HSE06 calculations in VASP 6.6.1 gave the net spin moments per atom listed here for 10 crystals that contain oxygen. Each structure was first relaxed with PBEsol. Unlike the other columns, the mean atomic mass is fixed by the formula.

```
crystal    structure  mean atomic mass (u)  net moment per atom (μB)
MgFe2O4     I4_1/amd                  28.6                       0.0
MnSnO3           R-3                  44.3                       0.0
InFeH2O4        Amm2                  29.6                       0.0
HfTi2VO8         P-1                  37.8                       0.1
La2NiSnO6     P4/mmm                  55.1                       0.2
La2AlFeO6      Fm-3m                  45.7                       0.5
CdCoO2        P4/mmm                  50.8                       0.8
LaEuMn2O6     P4/mmm                  49.7                       1.4
Sm2O3          P-3m1                  69.7                       2.0
Eu2O3          P-3m1                  70.4                       2.4
```

For the 3 crystals that contain iron, the net spin moment per atom averages 0.2 μB. For the others it averages 1.0 μB. Broadly, net spin moment per atom and mean atomic mass rise together, so a larger net spin moment per atom usually means a higher mean atomic mass. LaEuMn2O6 goes against this: its net spin moment per atom is larger than that of La2NiSnO6 (1.4 μB against 0.2 μB), yet its mean atomic mass is lower (49.7 u against 55.1 u).